**Calculated densities of states near the Fermi level for crystals of space group R-3m**

We calculated densities of states near the Fermi level for 10 crystals of space group R-3m with r2SCAN+D4, using VASP, and put the results in the table below. Before any of this, the crystal structures were relaxed using r2SCAN. Just to be clear, the mean atomic mass comes from the formula, not from the calculations.

```
crystal,DOS within 0.2 eV of the Fermi level (states/eV per atom),mean atomic mass (u)
Bi,0.07,209.0
Zn6Bi3As,0.28,109.4
Ba2N,0.52,96.2
Zn6Sb3As,0.27,83.2
BaSi2,0.30,64.5
CdSi2,0.30,56.2
Zn6AsP3,0.10,56.0
SrSi2,0.16,47.9
CaSi2,0.15,32.1
Li,0.45,6.9
```

There's no obvious trend connecting density of states near the Fermi level with mean atomic mass in these data. Ba2N has the highest density of states near the Fermi level here, 0.52 states/eV per atom. At the other end is Bi, with 0.07 states/eV per atom.